# Calculated shear modulus, density, maximum zone-centre phonon frequency without LO shift and minimum optical phonon frequency for crystals of three elements

Listed below are shear modulus, density, maximum zone-centre phonon frequency without LO shift and minimum optical phonon frequency of 9 crystals of three elements. All values were calculated with PET-OMAD-S using UPET 0.3.1.

```
crystal   structure  shear modulus (GPa)  density (g/cm³)  max. phonon at Γ, no LO shift (cm⁻¹)  min. optical phonon at Γ (cm⁻¹)
SrCo2Si2     I4/mmm                 69.5              5.5                                 400.4                            163.3
TaW3Si8        C2/m                157.1              9.7                                 407.8                            137.5
Zr2HfN3       P-3m1                142.0              9.6                                 550.7                            122.8
Y2Si2O7        C2/m                 59.3              4.0                                1052.5                            111.0
HfTaMo2      P4/mmm                 38.2             13.5                                 207.1                             86.8
Ca2AgSn        Amm2                 19.8              4.7                                 197.4                             77.4
Re3MoO12      Im-3m                129.0              6.6                                 952.8                             74.4
K4PCl          R-3m                  5.4              1.6                                 216.2                             59.5
TaCuTe3        Amm2                 22.1              8.7                                 192.4                             49.2
```

The minimum optical phonon frequency is highest for SrCo2Si2 and lowest for TaCuTe3. A higher shear modulus tends to go with a higher minimum optical phonon frequency, though not without exceptions. Zr2HfN3 and SrCo2Si2 go against this tendency. The shear modulus of Zr2HfN3 is 142.0 GPa and that of SrCo2Si2 is 69.5 GPa, but the minimum optical phonon frequency of Zr2HfN3, 122.8 cm⁻¹, is lower than that of SrCo2Si2, 163.3 cm⁻¹. Minimum optical phonon frequency values of 74.4 cm⁻¹ for Re3MoO12 and 111.0 cm⁻¹ for Y2Si2O7 give another exception: the minimum optical phonon frequency of Re3MoO12 is lower, although its shear modulus is higher (129.0 GPa against 59.3 GPa). Mean minimum optical phonon frequency: 137.3 cm⁻¹ for the 3 crystals that contain silicon, 78.3 cm⁻¹ for the others.